Crystals of space group Pmm2: density and mean nearest-neighbour distance

Calculated values of density and mean nearest-neighbour distance are given below for 10 crystals of space group Pmm2. All calculations used PBE and were run in VASP 6.6.1.

\begin{tabular}{lrr}
\hline
crystal & density (g/cm³) & mean nearest-neighbour distance (Å) \\
\hline
ZrHClO & 4.2 & 1.701 \\
RbLuTeSe & 4.3 & 2.925 \\
Al2In2As3P & 4.4 & 2.495 \\
Na4ZnFe3As4 & 4.5 & 2.629 \\
TiVSi2 & 4.7 & 2.535 \\
Al3Ga3Sb5N & 4.8 & 2.554 \\
HfNb3Si4 & 7.2 & 2.626 \\
Zn3Ag3Sn2 & 8.1 & 2.834 \\
NiCu5Sn2 & 8.9 & 2.631 \\
ZrTa3C4 & 11.7 & 2.272 \\
\hline
\end{tabular}

Comparing density with mean nearest-neighbour distance across the table shows no obvious pattern. RbLuTeSe shows the largest mean nearest-neighbour distance in the table, at 2.925 Å, whilst ZrHClO shows the smallest, at 1.701 Å.